# Table of distance to the site's neighbours and change in volume per atom for point defects in crystals that contain oxygen

Each of the 9 point defects in crystals that contain oxygen in this table has its distance to the site's neighbours and change in volume per atom given, calculated with PET-MAD-S 1.6 in UPET 0.3.1.

| crystal | crystal structure | defect | mean distance to neighbours (Å) | change in volume (%) |
|---|---|---|---|---|
| LaGaO3 | R-3c | 4.17% F | 2.1262 | 0.987 |
| Mg3ZnO4 | Pmmm | 8.33% In | 2.1731 | 3.516 |
| Ga4SnO8 | C2/m | Pb-doped, cell of 26 atoms | 2.1004 | 3.482 |
| W3MoO12 | P4mm | Nb-doped, cell of 32 atoms | 1.9174 | 1.192 |
| ZnGeO3 | R3c | 25% Bi | 2.2971 | 6.173 |
| MoBi6O12 | R-3 | 4.17% S | 2.6369 | 6.463 |
| KNaLi6Pb2O8 | P1 | Ag-doped, cell of 36 atoms | 2.2754 | 2.966 |
| CdSnO3 | R32 | Nb-doped, cell of 40 atoms | 2.0164 | 0.004 |
| ZnCuO2 | P-4m2 | 12.5% Ga, +1% biaxial strain in the (001) plane | 1.8657 | 0.334 |

The distance to the site's neighbours ranges from 1.8657 Å for ZnCuO2 with 12.5% Ga up to 2.6369 Å for MoBi6O12 with 4.17% S. Crystals with a larger change in volume per atom mostly have a larger distance to the site's neighbours too. Compare Mg3ZnO4 with 8.33% In and Ag-doped KNaLi6Pb2O8. The change in volume per atom of Mg3ZnO4 with 8.33% In is larger, 3.516 % against 2.966 %, but its distance to the site's neighbours is smaller: 2.1731 Å against 2.2754 Å.